For 6 crystals of space group P-6m2 that contain tellurium, the lattice parameter a and maximum zone-centre phonon frequency without LO shift were calculated with LDA in CP2K 2026.2 and are given below.

| crystal | a (Å) | max. phonon at Γ, no LO shift (cm⁻¹) |
|---|---|---|
| InTe | 4.276 | 209.25 |
| In2TeSe | 4.132 | 217.92 |
| GaInTe2 | 4.148 | 279.74 |
| MoSnTe4 | 3.584 | 280.29 |
| Ga2TeSe | 3.892 | 300.08 |
| MoTeSe | 3.388 | 340.11 |

Crystals with a higher maximum zone-centre phonon frequency without LO shift tend to have a smaller lattice parameter a. GaInTe2 and In2TeSe do not follow this: GaInTe2 has the higher maximum zone-centre phonon frequency without LO shift (279.74 cm⁻¹ against 217.92 cm⁻¹), but its lattice parameter a is larger (4.148 Å against 4.132 Å). InTe has the largest lattice parameter a in the table (4.276 Å), and MoTeSe has the smallest lattice parameter a (3.388 Å).